Table of elastic constant C44 and shear modulus for crystals of space group Fm-3m

The table lists the elastic constant C44 and shear modulus of 11 crystals of space group Fm-3m. All values were calculated with r2SCAN in VASP 6.6.1.

| crystal | C44 (GPa) | shear modulus (GPa) |
|---|---|---|
| Ca6SiGeN2 | 45 | 42 |
| Cs2PtF6 | 8 | 8 |
| Cs2AgSbBr6 | 9 | 10 |
| Cs2AgAsBr6 | 11 | 12 |
| Ba2TiPbO6 | 89 | 89 |
| Ba2TiNbO6 | 108 | 107 |
| Rb2PbCl6 | 9 | 7 |
| Rh7W | 203 | 168 |
| NbAlPb2O6 | 116 | 99 |
| Cs2AgBiBr6 | 8 | 10 |
| Sr2YFeO6 | 53 | 71 |

Rh7W has the highest shear modulus in the table, at 168 GPa. Rb2PbCl6 has the lowest shear modulus, at 7 GPa. There is a trend in the table. Crystals with a higher elastic constant C44 tend to have a higher shear modulus. Rb2PbCl6 and Cs2AgBiBr6 go against this trend. The elastic constant C44 of Rb2PbCl6 is higher (9 GPa against 8 GPa). But its shear modulus is lower (7 GPa against 10 GPa). Of the crystals in the table, 4 contain caesium. On average, their shear modulus is 10 GPa. For the remaining ones it is 83 GPa.